# Calculated ionisation energy, electron affinity and band gap of single layers

Using Quantum ESPRESSO, the ionisation energy, electron affinity and band gap were calculated at the WC level for 6 single layers, and the values are summarised in the following table. The crystal structures used in these calculations had previously been relaxed with r2SCAN.

```
crystal       ionisation energy (eV)  electron affinity (eV)  band gap (eV)
Bi2Sb2Te3Se3                   5.300                    4.94          0.361
Ge2Sb2S5                       5.527                    4.97          0.555
In2Ge2S5                       5.917                    5.26          0.653
MnBi2Te4                       4.853                    4.14          0.714
CdBi2Te4                       5.271                    4.51          0.761
Sc2Ge2S5                       6.070                    5.13          0.943
```

A higher ionisation energy is, on the whole, accompanied by a larger electron affinity. The comparison of Sc2Ge2S5 with In2Ge2S5 runs counter to this trend. Although Sc2Ge2S5 has the higher ionisation energy of the two (6.070 eV against 5.917 eV), its electron affinity is smaller (5.13 eV against 5.26 eV).